### Crystals that contain zinc and their formation energy, net spin moment per atom and mean nearest-neighbour distance

Using GPAW at the PBE level, we obtain the formation energy, net spin moment per atom and mean nearest-neighbour distance for 7 crystals that contain zinc. The table below summarizes them.

| crystal | structure | formation energy (eV/atom) | net moment per atom (μB) | mean nearest-neighbour distance (Å) |
|---|---|---|---|---|
| Mn3ZnF8 | P2/m | -2.28 | 1.2 | 2.11 |
| MnZnCo2F8 | Pm | -1.98 | 0.9 | 2.05 |
| Ba2ZnOsO6 | Fm-3m | -1.89 | 0.2 | 2.15 |
| K4MnZnTe4 | I222 | -0.82 | 0.5 | 3.06 |
| Mn2ZnS4 | spinel | -0.61 | 0.6 | 2.33 |
| Zn3Co | P4_2/mnm | -0.01 | 0.0 | 2.35 |
| MnZnNiSn | P4mm | 0.04 | 0.8 | 2.62 |

For the mean nearest-neighbour distance, K4MnZnTe4 marks the upper end of the table at 3.06 Å, and MnZnCo2F8 marks the lower end at 2.05 Å. The mean nearest-neighbour distance and the formation energy largely move together: where the mean nearest-neighbour distance is larger, the formation energy is usually higher too. One exception concerns K4MnZnTe4 and Zn3Co: K4MnZnTe4 has the larger mean nearest-neighbour distance, 3.06 Å compared with 2.35 Å, but its formation energy, -0.82 eV/atom, is lower than the -0.01 eV/atom of Zn3Co.